**Calculated formation energy, density of states near the Fermi level and Fermi velocity of crystals that contain niobium**

The table below lists formation energy, density of states near the Fermi level and Fermi velocity for 8 crystals that contain niobium. All values were calculated at the PBE+rVV10L level with VASP.

| crystal | structure | formation energy (eV/atom) | DOS within 0.2 eV of the Fermi level (states/eV per atom) | mean Fermi velocity (×10⁵ m/s) |
|---|---|---|---|---|
| NbAg | CsCl type | 0.528 | 0.855 | 3.549 |
| NbAg | R-3m | 0.284 | 0.900 | 5.428 |
| NbSi2 | P6/mmm | -0.105 | 0.513 | 7.580 |
| NbC | WC type | -0.210 | 0.830 | 3.607 |
| NbGa3 | I4/mmm | -0.337 | 0.163 | 3.392 |
| NbPd3 | I4/mmm | -0.443 | 0.483 | 4.468 |
| TiNbC2 | P4/mmm | -0.746 | 0.328 | 6.141 |
| NbN | rock salt | -0.976 | 0.494 | 8.102 |

In general, the density of states near the Fermi level is higher where the formation energy is higher. The relation is a tendency, not a rule. NbGa3 and NbN do not follow this tendency. NbGa3 has the higher formation energy (-0.337 eV/atom against -0.976 eV/atom), but its density of states near the Fermi level (0.163 states/eV per atom) is lower than that of NbN (0.494 states/eV per atom). The highest formation energy in the table belongs to NbAg (CsCl type) (0.528 eV/atom), the lowest to NbN (-0.976 eV/atom).